# Formation energy and mean nearest-neighbour distance of crystals that contain arsenic from calculation

Using UPET with PET-OMat-S, we calculated the formation energy and mean nearest-neighbour distance of 10 crystals that contain arsenic, and the results are collected in the table. Unlike the other columns, the mean atomic mass comes directly from the formula, not from calculation.

| crystal | formation energy (eV/atom) | mean atomic mass (u) | mean nearest-neighbour distance (Å) |
|---|---|---|---|
| AlGaInAs3 (Pc) | -0.33 | 73 | 2.509 |
| In2BAs3 (P3m1) | 0.16 | 78 | 2.388 |
| AlGaAsP (Pmm2) | -0.46 | 51 | 2.417 |
| In5B2As3P4 (R3m) | 0.15 | 67 | 2.380 |
| Cd2BiAsTe6 (P31m) | -0.08 | 127 | 2.885 |
| Al4In4Bi4As3P (Imm2) | -0.09 | 104 | 2.617 |
| Al2In2As3P (P1) | -0.36 | 67 | 2.494 |
| BaSrPd4As4 (Cmmm) | -0.75 | 95 | 2.748 |
| Mg2AsP7 (P1) | -0.31 | 34 | 2.296 |
| AlIn5As6 (P3m1) | -0.26 | 88 | 2.625 |

As a rule, though not always, the entries with a larger mean nearest-neighbour distance also show a higher mean atomic mass. Consider Al2In2As3P and In2BAs3. Although the mean nearest-neighbour distance of Al2In2As3P is larger (2.494 Å against 2.388 Å), its mean atomic mass is lower: 67 u against 78 u.